# Table of maximum atomic spin moment and formation energy for crystals that contain antimony

For 6 crystals that contain antimony, the maximum atomic spin moment and formation energy were calculated with PBE using GPAW, and the results are given in the following table. The column of mean atomic mass followed from the formula alone and was not part of the calculated results.

```
crystal,structure,mean atomic mass (u),max. spin moment of an atom (μB),formation energy (eV/atom)
Ba2VSbO6,Pm,54.34,0.59,-2.230
TiAl2GaSb2As2,Pmm2,70.61,0.74,-0.177
LaTi2SbO6,R3,45.24,0.79,-2.553
AlNi2SbO6,R3,36.21,1.51,-1.454
TiCrSb,P-62m,73.87,2.22,-0.118
Mn2BiSb,P-6m2,110.15,3.31,0.107
```

Crystals with a higher mean atomic mass tended to have a higher formation energy as well. This tendency did not hold for Ba2VSbO6 and AlNi2SbO6. Although Ba2VSbO6 had the higher mean atomic mass (54.34 u against 36.21 u), its formation energy of -2.230 eV/atom was lower than the -1.454 eV/atom of AlNi2SbO6.

Averaged over the 3 crystals that contain oxygen, the formation energy was -2.079 eV/atom, and over the remaining ones -0.063 eV/atom. The formation energy ranged from -2.553 eV/atom for LaTi2SbO6 to 0.107 eV/atom for Mn2BiSb.